Crystals that contain tantalum compared by density, mean nearest-neighbour distance and formation energy

This entry collects calculated values of the density, mean nearest-neighbour distance and formation energy for 8 crystals that contain tantalum. All calculations were carried out in SIESTA at the vdW-DF-cx level.

\begin{tabular}{lrrrr}
\hline
crystal & structure & density (g/cm³) & mean nearest-neighbour distance (Å) & formation energy (eV/atom) \\
\hline
ZrTaTe4 & P2/m & 7.722 & 2.83 & -0.59 \\
ZrTaSi2 & Pmn2\_1 & 8.361 & 2.55 & -0.71 \\
Ta3Au & Pm-3n & 17.517 & 2.67 & -0.04 \\
Ta2MoSe8 & Cmmm & 5.586 & 2.45 & -0.16 \\
Ta2CuAgS4 & P3m1 & 8.122 & 2.38 & -0.98 \\
TaCuS2 & P6\_3mc & 7.967 & 2.31 & -0.99 \\
ZrTa2C3 & C2/c & 11.710 & 2.24 & -0.87 \\
TaNO & C2/m & 8.670 & 1.95 & -2.23 \\
\hline
\end{tabular}

Of all entries, the formation energy is highest for Ta3Au and lowest for TaNO, the values being -0.04 eV/atom and -2.23 eV/atom respectively. Crystals with a higher formation energy tend, on the whole, to have a larger mean nearest-neighbour distance as well. An exception is Ta3Au compared with ZrTaTe4: its formation energy is higher, -0.04 eV/atom against -0.59 eV/atom, yet its mean nearest-neighbour distance, 2.67 Å, is smaller than the 2.83 Å of ZrTaTe4.